## Crystals that contain titanium, densities

Calculated values, PBE in VASP 6.6.1: densities for 10 crystals that contain titanium, one row per crystal. The mean atomic mass is fixed by the formula, so it is not part of the calculated results.

| crystal | structure | mean atomic mass (u) | density (g/cm³) |
|---|---|---|---|
| ZrTi3S8 | Cmmm | 40.9 | 3.28 |
| Ti4SeS7 | R3m | 41.2 | 3.40 |
| TiSnO3 | R-3 | 42.9 | 4.17 |
| ZrTiH4 | C2/m | 23.9 | 4.80 |
| TiFe2BiO6 | R3 | 46.5 | 6.54 |
| TiInN2 | C2/m | 47.7 | 6.87 |
| TiNb3C2N2 | P3m1 | 47.3 | 7.12 |
| Hf2TiN3 | P2/m | 74.5 | 11.17 |
| TiTaNbRu9 | P4mm | 102.6 | 11.67 |
| TiW2 | CdI2 type | 138.5 | 14.26 |

On the whole the mean atomic mass goes up with the density, with some exceptions. One exception is ZrTiH4: its density is higher than that of Ti4SeS7 (4.80 g/cm³ against 3.40 g/cm³), yet its mean atomic mass is lower (23.9 u against 41.2 u). The lower density of Ti4SeS7 comes from the space its atoms take. The volume per atom is 20.125 Å³ for Ti4SeS7 and 8.253 Å³ for ZrTiH4, which more than offsets the heavier atoms of Ti4SeS7. The density runs from 3.28 g/cm³ for ZrTi3S8 up to 14.26 g/cm³ for TiW2. Densities from PBE are usually slightly low, because its volumes are slightly larger than measured. Some of these crystals exist only on paper, and nothing in these calculations tells me whether they can be made.